Crystals that contain zirconium: elastic constant C33, transverse speed of sound, density of states near the Fermi level and longitudinal speed of sound

For each of 17 crystals that contain zirconium, the elastic constant C33, transverse speed of sound, density of states near the Fermi level and longitudinal speed of sound were calculated with PBEsol in the unnamed code and entered in the table below.

```json
[
  {"crystal": "ZrTaVN3", "structure": "P-6", "C33 (GPa)": 607, "transverse speed of sound (km/s)": 4.056, "DOS within 0.2 eV of the Fermi level (states/eV per atom)": 0.39, "longitudinal speed of sound (km/s)": 7.188},
  {"crystal": "ZrTiN2", "structure": "P4/mmm", "C33 (GPa)": 601, "transverse speed of sound (km/s)": 5.135, "DOS within 0.2 eV of the Fermi level (states/eV per atom)": 0.40, "longitudinal speed of sound (km/s)": 8.823},
  {"crystal": "ZrHfV2N4", "structure": "P4/mmm", "C33 (GPa)": 573, "transverse speed of sound (km/s)": 4.308, "DOS within 0.2 eV of the Fermi level (states/eV per atom)": 0.72, "longitudinal speed of sound (km/s)": 7.383},
  {"crystal": "Zr2HfCN2", "structure": "I4/mmm", "C33 (GPa)": 565, "transverse speed of sound (km/s)": 4.448, "DOS within 0.2 eV of the Fermi level (states/eV per atom)": 0.25, "longitudinal speed of sound (km/s)": 7.399},
  {"crystal": "Zr2HfNbN4", "structure": "P-6m2", "C33 (GPa)": 552, "transverse speed of sound (km/s)": 4.162, "DOS within 0.2 eV of the Fermi level (states/eV per atom)": 0.36, "longitudinal speed of sound (km/s)": 7.316},
  {"crystal": "Zr2MoC2N", "structure": "P3m1", "C33 (GPa)": 468, "transverse speed of sound (km/s)": 4.731, "DOS within 0.2 eV of the Fermi level (states/eV per atom)": 0.37, "longitudinal speed of sound (km/s)": 8.102},
  {"crystal": "ZrNbMoC2", "structure": "R3m", "C33 (GPa)": 424, "transverse speed of sound (km/s)": 4.052, "DOS within 0.2 eV of the Fermi level (states/eV per atom)": 0.30, "longitudinal speed of sound (km/s)": 7.198},
  {"crystal": "ZrPtRuSi2", "structure": "I-4m2", "C33 (GPa)": 367, "transverse speed of sound (km/s)": 3.228, "DOS within 0.2 eV of the Fermi level (states/eV per atom)": 0.37, "longitudinal speed of sound (km/s)": 5.971},
  {"crystal": "ZrHfN2", "structure": "R3m", "C33 (GPa)": 323, "transverse speed of sound (km/s)": 3.142, "DOS within 0.2 eV of the Fermi level (states/eV per atom)": 0.34, "longitudinal speed of sound (km/s)": 6.054},
  {"crystal": "ZrTaNbRu3", "structure": "P4mm", "C33 (GPa)": 283, "transverse speed of sound (km/s)": 2.482, "DOS within 0.2 eV of the Fermi level (states/eV per atom)": 0.90, "longitudinal speed of sound (km/s)": 5.255},
  {"crystal": "ZrAl6W", "structure": "P4/mmm", "C33 (GPa)": 264, "transverse speed of sound (km/s)": 4.025, "DOS within 0.2 eV of the Fermi level (states/eV per atom)": 0.37, "longitudinal speed of sound (km/s)": 6.642},
  {"crystal": "ZrWSi", "structure": "P3m1", "C33 (GPa)": 247, "transverse speed of sound (km/s)": 1.955, "DOS within 0.2 eV of the Fermi level (states/eV per atom)": 0.54, "longitudinal speed of sound (km/s)": 4.658},
  {"crystal": "Zr3C2", "structure": "P-3m1", "C33 (GPa)": 238, "transverse speed of sound (km/s)": 3.154, "DOS within 0.2 eV of the Fermi level (states/eV per atom)": 0.49, "longitudinal speed of sound (km/s)": 6.034},
  {"crystal": "ZrTaCu", "structure": "I4mm", "C33 (GPa)": 235, "transverse speed of sound (km/s)": 1.748, "DOS within 0.2 eV of the Fermi level (states/eV per atom)": 0.94, "longitudinal speed of sound (km/s)": 4.198},
  {"crystal": "ZrTaCu2", "structure": "P-6m2", "C33 (GPa)": 233, "transverse speed of sound (km/s)": 1.963, "DOS within 0.2 eV of the Fermi level (states/eV per atom)": 0.63, "longitudinal speed of sound (km/s)": 4.273},
  {"crystal": "Zr2GaSb3", "structure": "P-4m2", "C33 (GPa)": 198, "transverse speed of sound (km/s)": 3.017, "DOS within 0.2 eV of the Fermi level (states/eV per atom)": 0.36, "longitudinal speed of sound (km/s)": 5.014},
  {"crystal": "Zr4AgAu", "structure": "P4/mmm", "C33 (GPa)": 150, "transverse speed of sound (km/s)": 2.194, "DOS within 0.2 eV of the Fermi level (states/eV per atom)": 0.60, "longitudinal speed of sound (km/s)": 4.467}
]
```

Sorting the table by transverse speed of sound shows the longitudinal speed of sound increasing for the most part. An exception is ZrPtRuSi2: its transverse speed of sound is higher than that of ZrHfN2 (3.228 km/s against 3.142 km/s), yet its longitudinal speed of sound is lower (5.971 km/s against 6.054 km/s). Averaged over the 7 crystals that contain nitrogen, the longitudinal speed of sound is 7.466 km/s, against 5.371 km/s for the others.